Exercise: density of states near the Fermi level and defect formation energy across point defects in crystals that contain magnesium

Here 7 point defects in crystals that contain magnesium are compared by their density of states near the Fermi level and defect formation energy, each value calculated with PBEsol as implemented in SIESTA.

```
crystal      crystal structure                                                                 defect  DOS within 0.4 eV of the Fermi level (states/eV per atom)  defect formation energy (eV)
Mg5In                    P-62m                   Mg vacancy (next to 3 In and 9 Mg), cell of 35 atoms                                                       0.37                          0.62
MgTl                 CsCl type                                      Tl interstitial, cell of 33 atoms                                                       0.38                          2.27
MgCdAg2                Heusler                                           Ag vacancy, cell of 31 atoms                                                       0.29                          0.90
Mg6AgAu                 P4/mmm                                           Ag vacancy, cell of 31 atoms                                                       0.33                          1.28
Mg3Cu2As2Te             P4/mmm                                           Te vacancy, cell of 31 atoms                                                       0.31                          1.94
Mg                         fcc                                       O interstitial, cell of 28 atoms                                                       0.47                         -4.39
MgCuSb                   I-4m2  Cu vacancy, −1.5% biaxial strain in the (001) plane, cell of 23 atoms                                                       0.16                         -0.19
```

Reading down the column, the O interstitial in Mg has the highest density of states near the Fermi level, 0.47 states/eV per atom, and the Cu vacancy in MgCuSb the lowest, 0.16 states/eV per atom. Within this table, defect formation energy and density of states near the Fermi level show no clear relation. The defects are neutral, and their energies are for atoms exchanged with the pure elements.